## Calculated formation energies of crystals that contain indium

The table lists the formation energies of 9 crystals that contain indium, which we calculate with PBE+D3 in SIESTA 5.4.2. We take the mean atomic mass directly from the formula, not from the calculations.

| crystal | structure | formation energy (eV/atom) | mean atomic mass (u) |
|---|---|---|---|
| Ga3InSb4 | Amm2 | -0.14 | 101.38 |
| AlGaIn2O6 | R3 | -2.02 | 42.23 |
| GaInO2 | R3m | -1.23 | 54.14 |
| Al2GaIn2As5 | Cm | -0.37 | 72.79 |
| AlGaInAs3 | Cm | -0.36 | 72.72 |
| Ga2InSb2As | P3m1 | -0.20 | 95.45 |
| Al2GaInSbAs5 | Cm | -0.22 | 73.49 |
| InAuTeSe | P3m1 | -0.07 | 129.59 |
| Ga2InSb2P | P3m1 | -0.19 | 88.13 |

Crystals with a higher mean atomic mass mostly have a higher formation energy as well. A case that does not fit is the comparison of Al2GaIn2As5 (mean atomic mass 72.79 u, formation energy -0.37 eV/atom) with AlGaInAs3 (mean atomic mass 72.72 u, formation energy -0.36 eV/atom), where the higher mean atomic mass is accompanied by a lower formation energy. For the 4 crystals that contain antimony, the mean formation energy is -0.19 eV/atom, compared with -0.81 eV/atom for the rest. These results say nothing about whether all the crystals can be made. Some of them have never left the page.